The table below lists the change in volume per atom and maximum gap near the Fermi level of 15 point defects in crystals that contain germanium, which I calculated with LDA in GPAW 26.7.0.

| crystal | crystal structure | defect | change in volume (%) | max. gap near the Fermi level (eV) |
|---|---|---|---|---|
| Si7Ge | R3m | Ga-doped, +1% biaxial strain in the (0001) plane, cell of 32 atoms | 0.48 | 0.23 |
| Si5Ge | P2/m | As-doped, cell of 24 atoms | −0.34 | 0.24 |
| NaGe3P3 | Pmc2_1 | Li-doped, cell of 28 atoms | −2.56 | 0.81 |
| Si3Ge3N8 | R3 | Al-doped, cell of 28 atoms | 0.14 | 3.24 |
| Si5Ge3 | P-43m | Ga-doped, cell of 32 atoms | 0.38 | 0.29 |
| GeC7 | P-43m | Si-doped, cell of 64 atoms | −0.53 | 2.36 |
| Si3Ge | P3m1 | Ga-doped, cell of 36 atoms | 0.34 | 0.23 |
| SrLi2GeS4 | I-42m | Sb-doped, +0.8% biaxial strain in the (001) plane, cell of 32 atoms | 1.42 | 1.15 |
| SiGe | wurtzite | Al-doped, cell of 36 atoms | 0.49 | 0.26 |
| Si9Ge | R3m | Al-doped, cell of 40 atoms | 0.63 | 0.30 |
| MgZnGe2O6 | R3 | Al-doped, cell of 40 atoms | −0.59 | 3.25 |
| Si7Ge3 | Cm | As-doped, cell of 30 atoms | 0.09 | 0.46 |
| Si4Ge5Sn | I-4 | 25% B | −8.25 | 0.23 |
| Si2Ge | P3m1 | Ga-doped, cell of 24 atoms | 0.53 | 0.26 |
| SiGe2 | Pmn2_1 | Sb-doped, cell of 24 atoms | 2.24 | 0.27 |

Averaged over the 11 crystals that contain silicon, the maximum gap near the Fermi level is 0.55 eV. For the rest it is 1.89 eV. Set side by side, the changes in volume per atom and maximum gaps near the Fermi level of these crystals show no clear pattern.